### Table of surface energy and work function for films with (10-10) faces

Table 1 lists the surface energy and work function of 19 films with (10-10) faces. I calculated all values with PBEsol in VASP.

| crystal | crystal structure | film | surface energy (J/m²) | work function (eV) |
|---|---|---|---|---|
| CaHgSb(10-10) | P-62m | 20.7 Å | 0.4 | 3.3 |
| Mg5Pb(10-10) | P-62m | 14.5 Å | 0.8 | 3.5 |
| Mg(10-10) | hcp | 22.0 Å | 0.7 | 3.7 |
| Hf2CO(10-10) | R-3m | 3.7 Å | 2.7 | 3.8 |
| TiNbAlC(10-10) | P-3m1 | 13.3 Å | 3.0 | 3.9 |
| ZrHfN2(10-10) | R-3m | 4.6 Å | 2.9 | 3.9 |
| ZrHf2C3(10-10) | P-3m1 | 8.5 Å | 4.2 | 3.9 |
| Ti2Ga(10-10) | P6_3/mmc | 7.7 Å | 2.3 | 3.9 |
| Al3Cu(10-10) | P-3m1 | 7.3 Å | 0.8 | 3.9 |
| HfAlNi(10-10) | P-62m | 17.7 Å | 2.4 | 4.0 |
| RhPb(10-10) | P6/mmm | 13.1 Å | 1.1 | 4.1 |
| AlGa(10-10) | R-3m | 6.7 Å | 0.8 | 4.2 |
| ZnAl2(10-10) | CdI2 type | 12.1 Å | 1.0 | 4.3 |
| ZnAu(10-10) | NiAs type | 3.4 Å | 0.7 | 4.3 |
| InBi(10-10) | NiAs type | 10.8 Å | 0.4 | 4.5 |
| TaCu(10-10) | R-3m | 5.6 Å | 2.1 | 4.5 |
| IrMo(10-10) | R-3m | 3.9 Å | 3.0 | 4.8 |
| NiTe2(10-10) | CdI2 type | 6.7 Å | 0.5 | 4.9 |
| CoPd(10-10) | R-3m | 6.1 Å | 2.0 | 5.0 |

I find the largest work function for CoPd(10-10) (5.0 eV) and the smallest work function for CaHgSb(10-10) (3.3 eV). In this table I find no clear relation between the work function and the surface energy.